The numbers below are calculated, not measured. They give density, band gap and volume per atom for 13 crystals that contain selenium, from PBEsol runs in GPAW. The mean atomic mass isn't a calculated result. It follows from the formula.

```
crystal        structure  density (g/cm³)  band gap (eV)  volume per atom (Å³)  mean atomic mass (u)
Mg2Zn2SeS3          Pmm2             3.40            2.1                21.637                    44
Ga4Si2SeS            I-4             4.11            1.1                22.512                    56
NaScSe2             R-3m             4.18            1.2                22.430                    56
Li2CdSiSe4           I-4             4.07            2.4                23.976                    59
Sr3SeO2           I4/mmm             4.70            2.2                22.034                    62
AlGaSe3             Imma             5.19            0.0                21.354                    67
TiCrCuSe4           Ima2             5.77            0.0                19.718                    68
Y2CdSe4             P3m1             4.42            0.4                32.553                    87
Mo4TeSe7              Cm             6.74            0.0                21.843                    89
Ba4Y2ScSbSe10         Cm             5.37            0.9                28.935                    94
Sn4Te2SeS           P2/m             6.30            0.0                27.719                   105
Hg8SeS7             P3m1             7.61            0.0                26.035                   119
GeBi2Te2Se2        I-4m2             7.13            0.0                30.072                   129
```

There is a rough inverse trend. A larger band gap mostly comes with a lower density. Sr3SeO2 and Ga4Si2SeS go against this. Sr3SeO2 has the larger band gap of the two (2.2 eV against 1.1 eV), but its density is higher: 4.70 g/cm³ against 4.11 g/cm³. The 3 crystals that contain tellurium have a mean band gap of 0.0 eV. The others average 1.0 eV.